Calculated formation energy, effective hole mass, density and minimum direct gap for crystals that contain tin

The table lists 11 crystals that contain tin with their formation energy, effective hole mass, density and minimum direct gap. Every value comes from my PBEsol calculations in VASP. Whether all these crystals can be made is not something these calculations reveal, and some of them exist only on paper.

| crystal | formation energy (eV/atom) | hole mass (mₑ) | density (g/cm³) | minimum direct gap (eV) |
|---|---|---|---|---|
| Zn2SiSnAs4 (I-4) | -0.152 | 0.084 | 5.17 | 0.5 |
| Zn2Sn2SeS3 (P3m1) | -0.461 | 0.500 | 4.36 | 1.2 |
| Zr2NiPtSn2 (R3m) | -0.896 | 0.593 | 9.33 | 1.0 |
| InSnBr3 (Pnma) | -0.824 | 0.711 | 4.97 | 1.9 |
| CdSnO2 (P2_1/m) | -1.158 | 0.851 | 6.46 | 1.0 |
| HfTiSiSnO8 (I-4m2) | -2.672 | 1.413 | 6.14 | 2.8 |
| GeSnO4 (Pmn2_1) | -1.736 | 1.428 | 6.55 | 1.0 |
| KSn2BiO6 (Amm2) | -1.627 | 1.545 | 7.06 | 2.1 |
| Ba2SnS3 (P-3m1) | -1.542 | 1.562 | 4.65 | 1.6 |
| ZrSiSn2O8 (Cmm2) | -2.375 | 1.674 | 6.00 | 2.0 |
| ZnCdSnO4 (Pmc2_1) | -1.451 | 2.085 | 7.17 | 0.7 |

I see a general trend: a larger effective hole mass usually comes with a lower formation energy. An exception I noticed is ZnCdSnO4: its effective hole mass of 2.085 mₑ is above the 1.413 mₑ of HfTiSiSnO8, but its formation energy, -1.451 eV/atom, is higher than the -2.672 eV/atom I get for HfTiSiSnO8.